# Calculated mean nearest-neighbour distance and Fermi velocity for crystals of three elements

Calculations with PBEsol in VASP give the mean nearest-neighbour distance and Fermi velocity of the 8 crystals of three elements shown in the table.

| crystal | structure | mean nearest-neighbour distance (Å) | mean Fermi velocity (×10⁵ m/s) |
|---|---|---|---|
| GePbC2 | R3m | 1.841 | 6.40 |
| CdNiTe2 | R-3m | 2.719 | 6.18 |
| TiTaRe2 | Pmmm | 2.680 | 6.14 |
| PtWMo2 | P4/mmm | 2.768 | 6.04 |
| Ta2SiC | R-3m | 2.310 | 5.26 |
| ScTaPt2 | Amm2 | 2.680 | 3.31 |
| FeCo2Pt | P4/mmm | 2.562 | 3.20 |
| MgCrO2 | P4/mmm | 1.996 | 2.77 |

The mean nearest-neighbour distance is largest for PtWMo2 and smallest for GePbC2, at 2.768 Å and 1.841 Å respectively. Plotting the mean nearest-neighbour distance against the Fermi velocity for these entries gives no recognizable trend.